Crystals of space group Fd-3m: mean nearest-neighbour distance and minimum optical phonon frequency

Unnamed-code calculations at the r2SCAN level provide the mean nearest-neighbour distance and minimum optical phonon frequency listed here for 10 crystals of space group Fd-3m.

| crystal | mean nearest-neighbour distance (Å) | min. optical phonon at Γ (cm⁻¹) |
|---|---|---|
| Hf3N4 | 2.1114 | 64.51 |
| Al3Te4 | 2.7074 | 58.67 |
| LiReO4 | 1.7780 | 77.93 |
| Co3S4 | 2.1580 | 152.58 |
| Zr3N4 | 2.1356 | 78.30 |
| Ga3Te4 | 2.7254 | 23.99 |
| HfS2 | 2.5493 | 51.48 |
| V2C | 2.0057 | 176.80 |
| In3Te4 | 2.9026 | 24.41 |
| Ge3Sb4 | 2.7178 | -39.01 |

Of all entries, In3Te4 has the largest mean nearest-neighbour distance, at 2.9026 Å, and LiReO4 the smallest, at 1.7780 Å. Mean nearest-neighbour distance and minimum optical phonon frequency tend to move in opposite directions here: a higher minimum optical phonon frequency mostly comes with a smaller mean nearest-neighbour distance. Compared with Hf3N4, Co3S4 has the higher minimum optical phonon frequency (152.58 cm⁻¹ against 64.51 cm⁻¹), yet its mean nearest-neighbour distance, at 2.1580 Å against 2.1114 Å, is larger. Similarly, the minimum optical phonon frequency of In3Te4 (24.41 cm⁻¹) is higher than that of Ge3Sb4 (-39.01 cm⁻¹), and yet the mean nearest-neighbour distance of In3Te4, 2.9026 Å, is larger than the 2.7178 Å of Ge3Sb4. Down the group, with all else equal, the mean nearest-neighbour distance rises step by step: Al3Te4 2.7074 Å, Ga3Te4 2.7254 Å, In3Te4 2.9026 Å.

Negative entries in the frequency table below should be read as imaginary frequencies. Where they occur, the structure is not stable in this form.